Calculations with AM05 in VASP were carried out for 11 crystals of space group P-4m2. The table gives the resulting density, band gap and mean nearest-neighbour distance. The mean atomic mass listed in the table is not a calculated result. It follows directly from the chemical formula.

```
crystal	density (g/cm³)	mean atomic mass (u)	band gap (eV)	mean nearest-neighbour distance (Å)
Fe2Co3Pt3	14.51	109.2	0.000	2.56
AlBN2	3.39	16.5	2.934	1.69
Si2GeC	3.94	35.2	0.000	2.06
ScAlN2	3.37	25.0	2.083	1.97
HfSn3O8	8.10	55.2	1.398	2.03
MoSiC2	5.31	37.0	0.000	1.93
Ga3BP2N2	4.83	38.7	0.263	1.99
SiGe3	4.57	61.5	0.226	2.43
Ga2BiSb	6.43	117.5	0.000	2.69
KYCdN2	4.02	53.7	0.249	2.45
NbAlO4	5.22	30.6	2.221	1.90
```

ScAlN2 and Ga3BP2N2 have nearly the same mean nearest-neighbour distance (1.97 Å and 1.99 Å) but clearly different values of the band gap (2.083 eV and 0.263 eV). A larger mean nearest-neighbour distance generally goes together with a smaller band gap in this table. Comparing KYCdN2 with MoSiC2 gives a counterexample. The mean nearest-neighbour distance is larger for KYCdN2 (2.45 Å against 1.93 Å), while the band gap is larger (0.249 eV against 0.000 eV). Of the crystals in the table, 3 contain aluminium. Their mean band gap is 2.413 eV, while that of the other crystals is 0.267 eV.